## Comparison of films with (010) faces by calculated ionisation energy, band gap and electron affinity

Calculations with HSE06@PBE in GPAW were carried out for 8 films with (010) faces. The resulting ionisation energy, band gap and electron affinity are summarized in the table. The geometries used here had been obtained beforehand by relaxation with PBE.

| crystal | crystal structure | film | ionisation energy (eV) | band gap (eV) | electron affinity (eV) |
|---|---|---|---|---|---|
| K2Au2GeSe4(010) | Fddd | 14.0 Å | 5.78 | 2.22 | 3.56 |
| Al5Ga5In5As9P6(010) | – | 10 Å, P at the surface | 5.48 | 1.45 | 4.03 |
| Cd3TeSeS(010) | Imm2 | 8.9 Å | 5.92 | 1.82 | 4.10 |
| MgBe3O4(010) | Cm | 7.1 Å | 7.20 | 5.56 | 1.64 |
| Al2Ga2InAs5(010) | Cm | 8.2 Å | 5.51 | 1.78 | 3.73 |
| ZnCdHg2S4(010) | Cm | 6.2 Å | 6.47 | 2.22 | 4.25 |
| Si2Ge(010) | Imm2 | 17.7 Å, H-capped | 4.85 | 1.37 | 3.49 |
| BaF2(010) | Pnma | 8.2 Å | 8.62 | 7.76 | 0.86 |

Crystals with a higher ionisation energy tend to have a larger band gap as well. The tendency does not hold for Cd3TeSeS(010) and K2Au2GeSe4(010). With an ionisation energy of 5.92 eV, Cd3TeSeS(010) exceeds K2Au2GeSe4(010) (5.78 eV), but its band gap, 1.82 eV, is smaller than that of K2Au2GeSe4(010), 2.22 eV.